**A table of point defects in crystals that contain zinc with maximum gap near the Fermi level and distance to the site's neighbours**

The table below has 9 point defects in crystals that contain zinc in it. The columns are maximum gap near the Fermi level and distance to the site's neighbours. None of it is measured. It all comes from PBEsol runs in the unnamed plane-wave code.

\begin{tabular}{lrrrr}
\hline
crystal & crystal structure & defect & max. gap near the Fermi level (eV) & mean distance to neighbours (Å) \\
\hline
ZnO & R3m & 6.67\% In & 0.212 & 2.0934 \\
Cu2ZnSnS4 & I-4 & 25\% I & 0.475 & 2.8639 \\
ZnTe & zinc blende & Mo-doped, cell of 32 atoms & 0.978 & 2.6080 \\
Zn5CdTe3Se3 & P3m1 & Bi-doped, cell of 36 atoms & 0.260 & 2.6391 \\
Zn2TeSe & P3m1 & I-doped, cell of 36 atoms & 0.582 & 2.8087 \\
MgZn4CdO6 & Cm & Al-doped, cell of 24 atoms & 0.714 & 1.8181 \\
Zn2Ge2As3P & C2 & In-doped, cell of 32 atoms & 0.329 & 2.5680 \\
Mg3ZnO4 & Pmmm & 16.7\% In & 1.407 & 2.2518 \\
ZnS & P6\_3mc & 25\% Sn & 0.375 & 2.7725 \\
\hline
\end{tabular}

Which crystal has the largest distance to the site's neighbours? That's Cu2ZnSnS4 with 25% I, at 2.8639 Å. The smallest belongs to Al-doped MgZn4CdO6, at 1.8181 Å. In this set of crystals, the distance to the site's neighbours and the maximum gap near the Fermi level don't show a clear connection. Compare Mo-doped ZnTe and Bi-doped Zn5CdTe3Se3. The distance to the site's neighbours is almost the same, 2.6080 Å and 2.6391 Å. The maximum gap near the Fermi level isn't: 0.978 eV against 0.260 eV.